Using GPAW, I obtained the minimum direct gaps of 7 crystals that contain lanthanum at the HSE06@PBE level. These calculated values are listed in the table. For the geometries, I used structures relaxed beforehand with a different method, LDA. The mean atomic mass column requires no calculation, as it is determined by the formula of each crystal.

```json
[
  {"crystal": "CsLaO2", "structure": "P4mm", "mean atomic mass (u)": 75.95, "minimum direct gap (eV)": 2.90},
  {"crystal": "LaAgI4", "structure": "Pmc2_1", "mean atomic mass (u)": 125.73, "minimum direct gap (eV)": 3.24},
  {"crystal": "LaLu2YO6", "structure": "P-3m1", "mean atomic mass (u)": 67.38, "minimum direct gap (eV)": 5.17},
  {"crystal": "LaLuNb2O8", "structure": "C2", "mean atomic mass (u)": 52.31, "minimum direct gap (eV)": 5.73},
  {"crystal": "LaClO", "structure": "P4/nmm", "mean atomic mass (u)": 63.45, "minimum direct gap (eV)": 6.05},
  {"crystal": "LaYTa2O8", "structure": "P2", "mean atomic mass (u)": 59.81, "minimum direct gap (eV)": 6.08},
  {"crystal": "NaLaO2", "structure": "R-3m", "mean atomic mass (u)": 48.47, "minimum direct gap (eV)": 6.22}
]
```

The calculated minimum direct gap is smallest for CsLaO2, with 2.90 eV, and largest for NaLaO2, with 6.22 eV. On the whole, the mean atomic mass falls as the minimum direct gap rises: where the minimum direct gap is larger, the mean atomic mass is mostly lower. An exception is LaAgI4: its minimum direct gap of 3.24 eV is larger than that of CsLaO2 (2.90 eV), but its mean atomic mass is higher, 125.73 u compared with 75.95 u.